**Sheets that contain sulfur: calculated band gap and effective hole mass**

Using Quantum ESPRESSO with LDA, I obtained band gap and effective hole mass for 6 sheets that contain sulfur. These are listed in the table. The geometries had been relaxed with r2SCAN before I ran these calculations.

| crystal | band gap (eV) | hole mass (mₑ) |
|---|---|---|
| ZrTiS6 | 0.493 | 0.464 |
| ZrSn3S8 | 0.605 | 0.354 |
| HfSn3S8 | 0.663 | 0.347 |
| ZrS3 | 1.056 | 0.481 |
| Mo4Te3Se4S | 1.254 | 0.679 |
| Mo2TeSe2S | 1.365 | 0.639 |

The largest value of effective hole mass in this set, 0.679 mₑ, is that of Mo4Te3Se4S. The smallest, 0.347 mₑ, is that of HfSn3S8. In most cases I see a larger effective hole mass go along with a larger band gap. An exception is HfSn3S8: its band gap (0.663 eV) is larger than that of ZrTiS6 (0.493 eV), yet its effective hole mass (0.347 mₑ) is smaller than that of ZrTiS6 (0.464 mₑ). For the 3 crystals that contain zirconium, the effective hole mass averages 0.433 mₑ. For all other crystals in the table it averages 0.555 mₑ.